# Calculated Fermi velocities of crystals that contain silver

Using GPAW 26.7.0 at the PBE level, we obtain the Fermi velocities of 15 crystals that contain silver, listed in the table. A relaxation with PBEsol precedes these calculations and fixes the structures. The mean atomic mass does not come from the calculations. It follows from the formula.

| crystal | structure | mean atomic mass (u) | mean Fermi velocity (×10⁵ m/s) |
|---|---|---|---|
| NiAgPCl | R3m | 58 | 2.3 |
| AgMo3 | P4/mmm | 99 | 3.4 |
| Ti2Ag | I4/mmm | 68 | 3.4 |
| Cu2AgIr | C2/m | 107 | 4.0 |
| AgW3 | R-3m | 165 | 4.7 |
| NbAg | WC type | 100 | 5.5 |
| AgHg2N | P4/mmm | 131 | 5.9 |
| Al2CuAg | Pmm2 | 56 | 8.5 |
| GaAgAu2 | F-43m | 143 | 9.2 |
| AgAu2Sn | F-43m | 155 | 9.5 |
| Li2AlAg | F-43m | 37 | 10.1 |
| CuAgSn2 | P-3m1 | 102 | 10.6 |
| InAg | Imma | 111 | 10.7 |
| LiCdAg2 | Heusler | 84 | 11.9 |
| CuAg2Sn | Heusler | 99 | 11.9 |

Comparing the Fermi velocity with the mean atomic mass, we see no consistent pattern. Grouping the 3 crystals that contain tin gives a mean Fermi velocity of 10.7 ×10⁵ m/s. Outside this group the mean is 6.6 ×10⁵ m/s.